**Density and density of states near the Fermi level of crystals of space group P-3m1**

I ran r2SCAN+rVV10 calculations in VASP 6.6.1 for 9 crystals of space group P-3m1 and collected their density and density of states near the Fermi level in the table below. I derived the mean atomic mass from each formula. It is not an output of the calculations.

| crystal | density (g/cm³) | DOS within 0.2 eV of the Fermi level (states/eV per atom) | mean atomic mass (u) |
|---|---|---|---|
| PtSb2 | 10.31 | 0.5 | 146 |
| Ge2Sb2Te5 | 6.30 | 0.1 | 114 |
| Ga2Ge2Te5 | 6.33 | 0.3 | 103 |
| TaNbN2 | 11.63 | 0.3 | 75 |
| Ti3SbO2 | 6.42 | 0.8 | 50 |
| Ti3AsO2 | 5.82 | 0.8 | 42 |
| SiGeC | 4.23 | 0.2 | 38 |
| Ti3PO2 | 4.99 | 0.7 | 34 |
| Ti3NO2 | 5.44 | 0.5 | 32 |

No crystal in the table exceeds TaNbN2 in density (11.63 g/cm³), and none falls below SiGeC (4.23 g/cm³). Sorting the table by mean atomic mass puts most crystals in a similar order by density, so a higher mean atomic mass usually means a higher density.

One exception is Ge2Sb2Te5: its mean atomic mass is higher than that of TaNbN2 (114 u against 75 u), yet its density is lower (6.30 g/cm³ against 11.63 g/cm³). I attribute the lower density of Ge2Sb2Te5 to volume per atom alone. At 30.082 Å³ against 10.779 Å³ for TaNbN2, the extra room more than offsets the heavier atoms. The density does not move consistently in Ti3NO2 5.44 g/cm³, Ti3PO2 4.99 g/cm³, Ti3AsO2 5.82 g/cm³, Ti3SbO2 6.42 g/cm³, even though one element is simply exchanged for the element below it in the same group.